Table of formation energy and minimum direct gap for crystals that contain tin

This table gives the formation energy and minimum direct gap for 14 crystals that contain tin. The values come from calculations with rev-vdW-DF2, done in Quantum ESPRESSO.

| crystal | structure | formation energy (eV/atom) | minimum direct gap (eV) |
|---|---|---|---|
| Sn2BiSb3Te8 | Cm | -0.1956 | 0.154 |
| HfSn2Se3S3 | Cm | -0.7538 | 0.628 |
| CdSnF4 | R-3m | -2.2940 | 3.196 |
| Ge5Sn3Se8 | P1 | -0.3301 | 0.843 |
| Sn4AsClF4 | Cm | -1.4662 | 0.571 |
| Ge3SnSe2S2 | Imm2 | -0.3356 | 0.475 |
| SnPbI4 | R-3m | -0.8701 | 1.889 |
| GeSnBi2Te5 | R3m | -0.1956 | 0.379 |
| SnPbTeS | Amm2 | -0.3694 | 0.601 |
| SnPbTe2 | Pmn2_1 | -0.3527 | 0.382 |
| Sn3Se2S4 | C2/m | -0.4451 | 0.900 |
| SnICl | Pnma | -1.0105 | 2.418 |
| Ge2SnTeSe2 | P3m1 | -0.2651 | 0.391 |
| BaSnF4 | P4/nmm | -3.2446 | 3.613 |

In most cases, a larger minimum direct gap goes with a lower formation energy. Compare Sn3Se2S4 with Sn4AsClF4. The minimum direct gap is larger for Sn3Se2S4 (0.900 eV) than for Sn4AsClF4 (0.571 eV). Still, the formation energy of Sn3Se2S4 is higher, at -0.4451 eV/atom against -1.4662 eV/atom. The minimum direct gap of BaSnF4 is 3.613 eV, the largest in the table. The minimum direct gap of Sn2BiSb3Te8 is 0.154 eV, the smallest. The minimum direct gap averages 2.460 eV over the 3 crystals that contain fluorine. Over the rest it averages 0.824 eV.